The table below collects the calculated ionisation energy and electron affinity of 11 films that contain tin, obtained with r2SCAN+rVV10 in VASP. The structures used here had been relaxed beforehand with PBEsol.

```
crystal,crystal structure,film,ionisation energy (eV),electron affinity (eV)
Ge2Sn2F(0001),–,"14 Å, H-capped, F at the surface",7.493,7.43
Ge2Sn2Cl(0001),–,"14 Å, H-capped, Cl at the surface",6.299,6.18
Ge2Sn2Br(0001),–,"14 Å, H-capped, Br at the surface",5.851,5.74
SnSiO4(100),P-42_1m,6.7 Å,8.105,5.67
Cu2SnS3(010),Cc,5.7 Å,5.053,4.96
ZnSnSb2(110),I-42d,8.9 Å,4.698,4.54
GeSnTeSe(11-20),R3m,6.3 Å,4.614,4.19
Li2SnO3(100),Cmc2_1,15.1 Å,6.541,3.79
Sn4PbSe5(110),I4/mmm,9.0 Å,4.108,3.78
SnPbTeS(11-20),R3m,4.3 Å,4.836,3.42
BaSnS2(010),–,"12 Å, Ba at the surface",3.886,1.78
```

Crystals with a larger electron affinity mostly have a higher ionisation energy as well. An exception appears with Cu2SnS3(010) and Li2SnO3(100). Although Cu2SnS3(010) has the larger electron affinity (4.96 eV against 3.79 eV), its ionisation energy of 5.053 eV is lower than the 6.541 eV of Li2SnO3(100). Similar in electron affinity (3.79 eV and 3.78 eV), the crystals Li2SnO3(100) and Sn4PbSe5(110) nonetheless differ markedly in ionisation energy, at 6.541 eV and 4.108 eV.